Density of states near the Fermi level, density and volume per atom of crystals that contain gallium from calculation

Here I collect 8 crystals that contain gallium and give their density of states near the Fermi level, density and volume per atom, each calculated with PBE using VASP.

| crystal | DOS within 0.2 eV of the Fermi level (states/eV per atom) | density (g/cm³) | volume per atom (Å³) |
|---|---|---|---|
| MnGaNiAg (P4mm) | 0.6 | 8.558 | 14.1 |
| LuGa5Co (P4/mmm) | 0.3 | 8.134 | 17.0 |
| Zr3Ta3Ga4 (Amm2) | 0.7 | 9.973 | 18.2 |
| Sc2GaPt (Heusler) | 0.6 | 7.930 | 18.6 |
| La2Ga4Pd3Ir (P4mm) | 0.8 | 8.932 | 19.9 |
| Ga2SbAs (R3m) | 0.0 | 5.191 | 26.9 |
| Ga2In3Te3Se2 (C2/m) | 0.4 | 6.254 | 27.2 |
| GaSb2As2P (I-4m2) | 0.3 | 4.798 | 28.5 |

I find the largest volume per atom for GaSb2As2P, 28.5 Å³, and the smallest for MnGaNiAg, 14.1 Å³. As a tendency, the volume per atom falls as the density rises in this table. The tendency does not hold for Zr3Ta3Ga4 and MnGaNiAg. The density of Zr3Ta3Ga4 is 9.973 g/cm³ and that of MnGaNiAg is 8.558 g/cm³, but the volume per atom of Zr3Ta3Ga4, 18.2 Å³, is larger than the 14.1 Å³ of MnGaNiAg. The mean atomic mass explains why Zr3Ta3Ga4 is denser than MnGaNiAg despite its larger volume per atom. It is 110 u for Zr3Ta3Ga4 but only 73 u for MnGaNiAg. Comparing La2Ga4Pd3Ir with LuGa5Co gives another exception. With 8.932 g/cm³ against 8.134 g/cm³, the density of La2Ga4Pd3Ir is higher, whereas its volume per atom is larger: 19.9 Å³ against 17.0 Å³. Although each atom of La2Ga4Pd3Ir takes up more room than in LuGa5Co, La2Ga4Pd3Ir is denser. This follows from its heavier atoms: the mean atomic mass is 107 u, compared with 83 u.